Computed transverse speed of sound, elastic constant C44 and formation energy of some crystals of space group Fm-3m

Calculations with PET-OMat-S in UPET 0.3.1 give the transverse speed of sound, elastic constant C44 and formation energy of the 17 crystals of space group Fm-3m collected in the table.

| crystal | transverse speed of sound (km/s) | C44 (GPa) | formation energy (eV/atom) |
|---|---|---|---|
| FeW3 | 2.18 | 113.81 | 0.22 |
| NbW7C8 | 3.54 | 140.86 | 0.17 |
| Co7W | 3.09 | 155.98 | 0.07 |
| NiAu7 | 0.92 | 24.70 | 0.05 |
| MnFeCo6 | 2.96 | 120.03 | 0.04 |
| AlMo3 | 2.55 | 87.14 | 0.01 |
| Ni6Cu2C | 2.90 | 89.01 | 0.00 |
| Ni7Sb | 2.66 | 90.67 | −0.03 |
| Cu7Pd | 2.31 | 74.00 | −0.05 |
| HfZn3 | 1.46 | 32.60 | −0.07 |
| Ir7W | 3.06 | 246.17 | −0.14 |
| Mn8N | 3.57 | 121.21 | −0.16 |
| Pd7Sb | 1.83 | 59.44 | −0.24 |
| AlPd7 | 1.98 | 68.85 | −0.32 |
| SrLaNi2S6 | 1.59 | 5.16 | −0.91 |
| Li6MnCl8 | 2.74 | 21.28 | −1.83 |
| Na6MnCl8 | 2.37 | 11.07 | −1.83 |

On the whole, the elastic constant C44 is higher where the transverse speed of sound is higher, though the tendency is not without exceptions. Compare Li6MnCl8 with FeW3. The transverse speed of sound of Li6MnCl8 is 2.74 km/s, that of FeW3 2.18 km/s, and yet the elastic constant C44 of Li6MnCl8 (21.28 GPa) is lower than that of FeW3 (113.81 GPa). Of all the crystals listed, Mn8N has the highest transverse speed of sound (3.57 km/s) and NiAu7 the lowest (0.92 km/s).